### Densities of states near the Fermi level calculated for crystals that contain nitrogen

This table reports the densities of states near the Fermi level of 9 crystals that contain nitrogen, calculated with LDA using GPAW. All crystal structures were relaxed beforehand with PBEsol. No calculation is involved in the mean atomic mass, which follows from the composition given by the formula. Calculations of this kind do not show whether all of these crystals can be made, and some of them exist only on paper.

| crystal | mean atomic mass (u) | DOS within 0.2 eV of the Fermi level (states/eV per atom) |
|---|---|---|
| YSc2N3 (P-3m1) | 36.8 | 0.03 |
| AlGa2As2N (P3m1) | 55.0 | 0.07 |
| InBSbN (R3m) | 65.3 | 0.13 |
| GaIn3As2N2 (Pmm2) | 74.0 | 0.21 |
| ZrHfN2 (P4/mmm) | 74.4 | 0.30 |
| Ti2MoCN2 (Imm2) | 38.6 | 0.41 |
| TiTa2N3 (I4/mmm) | 75.3 | 0.43 |
| TiNbN2 (I4_1/amd) | 42.2 | 0.45 |
| NaSe3N (R-3c) | 54.8 | 0.71 |

The lowest density of states near the Fermi level is found for YSc2N3 (0.03 states/eV per atom), the highest density of states near the Fermi level for NaSe3N (0.71 states/eV per atom). Within this set, the mean atomic mass does not follow the density of states near the Fermi level in any obvious way.